### Crystals of space group Pmn2_1 that contain oxygen: calculated band gap and formation energy

Here we compare 8 crystals of space group Pmn2_1 that contain oxygen in terms of their band gap and formation energy. The values were computed with PBEsol, using GPAW. The mean atomic mass column needs no calculation, since it is fixed by the formula of each crystal.

<table>
<tr><th>crystal</th><th>band gap (eV)</th><th>mean atomic mass (u)</th><th>formation energy (eV/atom)</th></tr>
<tr><td>Cu2HgSiO4</td><td>0.000</td><td>52.47</td><td>-1.190</td></tr>
<tr><td>NbTeO</td><td>0.000</td><td>78.83</td><td>-1.316</td></tr>
<tr><td>TiSiO4</td><td>1.662</td><td>23.32</td><td>-2.866</td></tr>
<tr><td>TiSnO4</td><td>1.837</td><td>38.43</td><td>-2.406</td></tr>
<tr><td>HfSiO4</td><td>2.912</td><td>45.10</td><td>-2.959</td></tr>
<tr><td>LaNbO4</td><td>2.902</td><td>49.30</td><td>-2.988</td></tr>
<tr><td>MoGeO5</td><td>0.000</td><td>35.51</td><td>-1.642</td></tr>
<tr><td>TiGeO4</td><td>1.628</td><td>30.75</td><td>-2.425</td></tr>
</table>

Along TiSiO4 1.662 eV, TiGeO4 1.628 eV, TiSnO4 1.837 eV, in which one element descends its group of the periodic table, the band gap moves up and down rather than in one direction. On the whole, the formation energy is lower in crystals whose band gap is larger, although not in every case. Compare TiSnO4 with TiSiO4. Although TiSnO4 has the larger band gap (1.837 eV versus 1.662 eV), its formation energy of -2.406 eV/atom is higher than that of TiSiO4, which is -2.866 eV/atom.